Table of substitution energy, change in volume per atom and distance to the site's neighbours for point defects in crystals that contain copper

For 6 point defects in crystals that contain copper we computed the substitution energy, change in volume per atom and distance to the site's neighbours with BEEF-vdW in VASP 6.6.1, and the results are collected in the table.

```json
[
  {"crystal": "TiAlCu2", "crystal structure": "Heusler", "defect": "Cd-doped, cell of 32 atoms", "substitution energy (eV)": 1.00, "change in volume (%)": 1.297, "mean distance to neighbours (Å)": 2.71},
  {"crystal": "Cu2ZnSnS4", "crystal structure": "I-4", "defect": "Ga-doped, cell of 40 atoms", "substitution energy (eV)": 0.68, "change in volume (%)": 2.375, "mean distance to neighbours (Å)": 2.34},
  {"crystal": "Cu3SbS4", "crystal structure": "I-42m", "defect": "Bi-doped, cell of 32 atoms", "substitution energy (eV)": 0.16, "change in volume (%)": 1.141, "mean distance to neighbours (Å)": 2.64},
  {"crystal": "CuPt7", "crystal structure": "Fm-3m", "defect": "Pd-doped, cell of 32 atoms", "substitution energy (eV)": 0.03, "change in volume (%)": -0.062, "mean distance to neighbours (Å)": 2.80},
  {"crystal": "V3Cu2", "crystal structure": "I4/mmm", "defect": "Ni-doped, cell of 25 atoms", "substitution energy (eV)": -0.48, "change in volume (%)": -0.470, "mean distance to neighbours (Å)": 2.72},
  {"crystal": "ZnCu2GeS4", "crystal structure": "I-42m", "defect": "Si-doped, cell of 40 atoms", "substitution energy (eV)": -0.79, "change in volume (%)": -0.819, "mean distance to neighbours (Å)": 2.17}
]
```

Crystals with a higher substitution energy tend to have a larger change in volume per atom as well, though this is not a strict rule. Compare Cd-doped TiAlCu2 with Ga-doped Cu2ZnSnS4. Although Cd-doped TiAlCu2 has a higher substitution energy (1.00 eV versus 0.68 eV), its change in volume per atom is smaller (1.297 % versus 2.375 %). The substitution energy spans the range from -0.79 eV for Si-doped ZnCu2GeS4 to 1.00 eV for Cd-doped TiAlCu2.

All defects here carry no charge. Their energies are given for atoms exchanged with the pure elements.